Calculated density and volume per atom of 14 crystals with the rock-salt structure are given below. Method: revPBE. Program: VASP. Mean atomic mass: from the formula, not from the calculations.

```
crystal  density (g/cm³)  volume per atom (Å³)  mean atomic mass (u)
HfC                 12.5                 12.70                 95.25
HgTe                 9.1                 29.90                164.09
InHg                 8.5                 30.70                157.70
PbS                  7.1                 27.81                119.63
InAs                 6.5                 24.33                 94.87
LaTe                 6.4                 34.75                133.25
CoO                  6.4                  9.79                 37.47
TiTe                 6.3                 23.03                 87.73
SnTe                 6.1                 33.67                123.16
YSb                  5.7                 30.48                105.33
ZrS                  5.7                 18.11                 61.64
InP                  5.6                 21.61                 72.90
NaCl                 2.0                 24.75                 29.22
LiCl                 1.9                 18.05                 21.20
```

Volume per atom: maximum 34.75 Å³ (LaTe), minimum 9.79 Å³ (CoO). In most cases, the larger the volume per atom, the higher the mean atomic mass. Compare NaCl and HfC: volume per atom 24.75 Å³ against 12.70 Å³, mean atomic mass 29.22 u against 95.25 u. Here the larger volume per atom comes with a mean atomic mass that is lower. Likewise, SnTe has a larger volume per atom than HgTe (33.67 Å³ against 29.90 Å³) and still a lower mean atomic mass (123.16 u against 164.09 u). Although HgTe and YSb are nearly equal in volume per atom, at 29.90 Å³ and 30.48 Å³, their mean atomic mass differs clearly, at 164.09 u and 105.33 u. Mean volume per atom: 30.34 Å³ for the 4 crystals that contain tellurium, 21.83 Å³ for the rest. revPBE usually overestimates volumes slightly. Densities are therefore slightly underestimated.